Using VASP 6.6.1 at the PBEsol level, we have calculated the band gap, density and lattice parameter a of 13 crystals of space group F-43m that contain oxygen, and the table below sets them side by side.

| crystal | band gap (eV) | density (g/cm³) | a (Å) |
|---|---|---|---|
| CaTaSbO6 | 3.1 | 6.06 | 7.83 |
| KLaHfNbO6 | 0.0 | 6.85 | 8.09 |
| Co5CuO8 | 0.0 | 6.33 | 7.99 |
| KLaZrNbO6 | 0.0 | 5.67 | 8.12 |
| CaHfTiSnO6 | 2.3 | 6.36 | 7.95 |
| KLaZrTiO6 | 2.3 | 5.35 | 8.00 |
| SrHfTiSnO6 | 2.3 | 6.89 | 7.99 |
| MgTi4NiO8 | 0.0 | 4.53 | 8.39 |
| BaSrZrNbO6 | 0.0 | 6.08 | 8.20 |
| BaHfTiSnO6 | 2.2 | 7.33 | 8.06 |
| NaLaTaAlO6 | 3.3 | 6.77 | 7.70 |
| BaSrSnPbO6 | 0.0 | 7.35 | 8.36 |
| InFe4AgO8 | 0.0 | 5.94 | 8.63 |

In this table, the density and the lattice parameter a show no clear relation to each other. In the series CaHfTiSnO6 6.36 g/cm³, SrHfTiSnO6 6.89 g/cm³, BaHfTiSnO6 7.33 g/cm³, only one element changes, moving down a group of the periodic table, and the density rises at every step. Of the crystals in the table, BaSrSnPbO6 has the highest density, 7.35 g/cm³, and MgTi4NiO8 the lowest, 4.53 g/cm³. Splitting the table into the 4 crystals that contain tin and those that do not, we find mean values of the density of 6.98 g/cm³ and 5.95 g/cm³ respectively.